## Calculated volume per atom and formation energy for crystals of space group F-43m that contain tellurium

The following 10 crystals of space group F-43m that contain tellurium were calculated with PBE. The program was GPAW 26.7.0. The table shows their volume per atom and formation energy. The mean atomic mass is not a result of the calculations. It follows directly from the formula.

| crystal | volume per atom (Å³) | formation energy (eV/atom) | mean atomic mass (u) |
|---|---|---|---|
| BaMgCdTeO6 | 13.031 | -1.723 | 49.8 |
| ReTeS | 21.864 | -0.381 | 115.3 |
| GaW4Te8 | 25.375 | -0.055 | 140.5 |
| V4AlTe8 | 25.732 | -0.372 | 96.3 |
| Ta4AlTe8 | 27.139 | -0.353 | 136.3 |
| Nb4AlTe8 | 27.314 | -0.454 | 109.2 |
| Al5AgTe8 | 28.742 | -0.350 | 90.3 |
| MgZnAl4Te8 | 28.805 | -0.448 | 87.0 |
| CsKTeCl6 | 32.725 | -1.336 | 56.9 |
| HgCdTe2 | 36.300 | -0.329 | 142.1 |

Of all entries, HgCdTe2 has the largest volume per atom (36.300 Å³). At the other end stands BaMgCdTeO6, with 13.031 Å³. No clear connection between the volume per atom and the formation energy can be seen here.